### Data brief: bulk modulus and formation energy of crystals of three elements

The table lists bulk modulus and formation energy for 14 crystals of three elements. All values were calculated with r2SCAN in the unnamed plane-wave code.

```
crystal,bulk modulus (GPa),formation energy (eV/atom)
LiAgCl2 (Pmn2_1),26,-1.333
ZrHf3Si8 (Cm),133,-0.588
TaNb3C4 (Pm-3m),319,-0.710
ScInN2 (R-3m),200,-1.032
Y3CuN (Pm-3m),88,-0.742
NbAlMo2 (Heusler),202,-0.051
SnPbC2 (P3m1),115,1.037
CaCuO2 (P4/mmm),137,-1.995
Ac2ZnPb (Heusler),45,-0.441
Zr3HfN4 (Cmmm),266,-1.931
CdHg3Te4 (P-43m),40,-0.287
Zn2AuPd (Heusler),149,-0.405
Zr2TeSe (Amm2),106,-1.172
GaRh5P (P4/mmm),237,-0.460
```

The formation energy spans from -1.995 eV/atom for CaCuO2 to 1.037 eV/atom for SnPbC2. There is no clear pattern between the bulk modulus and the formation energy in this data.